**The minimum direct gaps of crystals that contain arsenic**

Using HSE06 in VASP 6.6.1, we calculated the minimum direct gaps of 10 crystals that contain arsenic, and the results are collected in the table below. The crystal structures had already been relaxed with r2SCAN before these calculations were made. The mean atomic mass needs no calculation of this kind, as it follows from the formula alone.

```
crystal	structure	minimum direct gap (eV)	mean atomic mass (u)
Ga2In4Sb3As3	C2	0.4	99.06
In2AgAsSe2	I-4m2	0.6	95.06
AlInSbAs	P-4m2	0.8	84.62
AlGa2As2P	P3m1	2.0	57.87
Ga2BAs2P	Imm2	1.4	55.18
Al7Sb2As4P	R3m	1.5	54.50
ZnSiAsP	I2_12_12_1	1.9	49.84
Al5B2As7	R3m	1.2	48.64
GaAsS4	I-4	3.3	45.48
Al2AsP	R3m	3.0	39.96
```

On the whole, crystals with a higher mean atomic mass have a smaller minimum direct gap, though the rule is not strict. One pair that breaks the pattern is AlGa2As2P and Al5B2As7. Although AlGa2As2P has a higher mean atomic mass (57.87 u, compared with 48.64 u for Al5B2As7), its minimum direct gap is larger (2.0 eV, compared with 1.2 eV). For minimum direct gap, GaAsS4 sits at the upper end of the table with 3.3 eV and Ga2In4Sb3As3 at the lower end with 0.4 eV. A mean minimum direct gap of 0.6 eV for the 3 crystals that contain indium compares with 2.0 eV for all the others.